For 16 crystals of space group R32 that contain oxygen, we worked out the maximum atomic spin moment, formation energy and band gap on the k-point mesh. The method was PBE+U, and the program was VASP. The table shows the values. Gaps under 0.1 eV are given as zero. These results say nothing about whether the crystals can be made. Some of them exist only on paper.

```
crystal      max. spin moment of an atom (μB)  formation energy (eV/atom)  gap on the k-point mesh (eV)
BaNi2Bi2O7                               2.04                      -1.540                           2.0
SrFe2Bi2O7                               4.17                      -1.897                           3.2
Mg6CrNi3O12                              2.90                      -2.055                           0.0
SrV2Bi2O7                                1.82                      -2.168                           1.6
SrV2Sb2O7                                1.83                      -2.274                           2.1
LaMn2PbO6                                3.70                      -2.342                           0.0
YCo3B4O12                                0.00                      -2.367                           2.0
Ca6FeCo3O12                              4.21                      -2.457                           1.6
Ca6CrCo3O12                              2.92                      -2.518                           1.5
LuFe3B4O12                               4.36                      -2.581                           2.5
Ca7MnPt2O12                              4.58                      -2.619                           2.2
Ca7MnIr2O12                              4.55                      -2.628                           0.0
Ca6Mn3FeO12                              4.53                      -2.705                           1.6
GdGa3B4O12                               6.84                      -2.770                           4.3
LuCr3B4O12                               2.94                      -2.838                           3.1
GdAl3B4O12                               6.84                      -3.241                           5.3
```

Crystals with a higher formation energy mostly have a smaller maximum atomic spin moment. This is a trend, not a strict rule. An exception is SrFe2Bi2O7. Its formation energy is higher than that of YCo3B4O12, at -1.897 eV/atom against -2.367 eV/atom. Its maximum atomic spin moment is larger, though, at 4.17 μB against 0.00 μB.